Here you find 14 crystals of four elements. For each of them, the maximum zone-centre phonon frequency without LO shift and elastic constant C33 were calculated with PET-OMat-S in UPET 0.3.1, and the table shows the results.

| crystal | max. phonon at Γ, no LO shift (cm⁻¹) | C33 (GPa) |
|---|---|---|
| Al4CoCu2Ir (P4mm) | 403 | 202.4 |
| CdHg6Te4Se3 (R3m) | 157 | 61.5 |
| Mn2GaTlCo4 (R-3m) | 255 | 243.7 |
| GaIn2BSb4 (R3m) | 503 | 98.1 |
| ZrTlCuN2 (P-4m2) | 494 | 66.5 |
| AlBSbN (R3m) | 804 | 243.5 |
| Zr2Hf2C3N (R-3m) | 670 | 439.1 |
| LaYB8C4 (I4/mmm) | 1360 | 589.4 |
| TaAlCoNi (P4mm) | 327 | 264.1 |
| Cs2MnNiI6 (P-3m1) | 155 | 29.0 |
| Gd2AlCo2As (P4mm) | 326 | 76.5 |
| TiNbVN3 (P3m1) | 568 | 385.2 |
| Ti3Al3RhRu5 (P4mm) | 363 | 353.5 |
| Rb2Na2PCl (R-3m) | 276 | 13.6 |

As a tendency, a crystal with a higher elastic constant C33 also has a higher maximum zone-centre phonon frequency without LO shift. Not every pair fits. Take Mn2GaTlCo4 (elastic constant C33 243.7 GPa, maximum zone-centre phonon frequency without LO shift 255 cm⁻¹) and ZrTlCuN2 (elastic constant C33 66.5 GPa, maximum zone-centre phonon frequency without LO shift 494 cm⁻¹): Mn2GaTlCo4 has the higher elastic constant C33, yet its maximum zone-centre phonon frequency without LO shift is lower. Mn2GaTlCo4 (elastic constant C33 243.7 GPa, maximum zone-centre phonon frequency without LO shift 255 cm⁻¹) and AlBSbN (elastic constant C33 243.5 GPa, maximum zone-centre phonon frequency without LO shift 804 cm⁻¹) show that two crystals with nearly equal elastic constant C33 can differ clearly in maximum zone-centre phonon frequency without LO shift. Of all crystals in the table, LaYB8C4 has the highest maximum zone-centre phonon frequency without LO shift (1360 cm⁻¹), and Cs2MnNiI6 has the lowest maximum zone-centre phonon frequency without LO shift (155 cm⁻¹). Among the crystals in the table, 3 contain boron. Their mean maximum zone-centre phonon frequency without LO shift is 889 cm⁻¹, compared with 363 cm⁻¹ for all others.

Keep in mind that these results do not show whether every crystal here can actually be made, and some are known only from calculations.